All entries in the table below, the mean nearest-neighbour distance and maximum atomic spin moment of 15 films with (100) faces, are results of calculations with PBEsol performed in VASP.

| crystal | crystal structure | film | mean nearest-neighbour distance (Å) | max. spin moment of an atom (μB) |
|---|---|---|---|---|
| MgCuO2(100) | Pmn2_1 | 9.9 Å | 1.90 | 0.58 |
| Co2C(100) | Pnnm | 6.5 Å | 1.85 | 0.82 |
| Co2Sb(100) | P4/nmm | 3.7 Å | 2.39 | 1.65 |
| VRh2Sn(100) | I4/mmm | 8.0 Å | 2.62 | 1.79 |
| Co6Pd(100) | C2/m | 3.9 Å | 2.33 | 1.95 |
| Fe3Co(100) | Pmma | 5.9 Å | 2.40 | 2.72 |
| Fe2Ni5(100) | C2/m | 10.0 Å | 2.41 | 2.74 |
| Fe4Ni(100) | C2/m | 5.7 Å | 2.36 | 2.81 |
| Fe2CoNi(100) | Pmma | 7.0 Å | 2.44 | 2.88 |
| Fe2Ni3(100) | C2/m | 7.1 Å | 2.39 | 2.89 |
| Fe3Ni2Pt(100) | Cmmm | 3.6 Å | 2.41 | 2.96 |
| Mn2Sb(100) | P4/nmm | 3.9 Å | 2.63 | 3.31 |
| NaMnSb(100) | P4/nmm | 10.8 Å | 2.79 | 3.53 |
| GdAl3Cu(100) | I4mm | 8.3 Å | 2.55 | 6.84 |
| GdNiSi(100) | P4/nmm | 8.0 Å | 2.45 | 6.87 |

The maximum atomic spin moment is largest for GdNiSi(100) (6.87 μB) and smallest for MgCuO2(100) (0.58 μB). On the whole, the mean nearest-neighbour distance is larger in crystals whose maximum atomic spin moment is larger, although not in every case. Compare Fe2Ni3(100) with VRh2Sn(100). Although Fe2Ni3(100) has the larger maximum atomic spin moment (2.89 μB versus 1.79 μB), its mean nearest-neighbour distance of 2.39 Å is smaller than that of VRh2Sn(100), which is 2.62 Å. Likewise, GdNiSi(100) and Mn2Sb(100) do not follow the general pattern: the maximum atomic spin moment is larger for GdNiSi(100) (6.87 μB) than for Mn2Sb(100) (3.31 μB), while the mean nearest-neighbour distance is smaller for GdNiSi(100) (2.45 Å) than for Mn2Sb(100) (2.63 Å).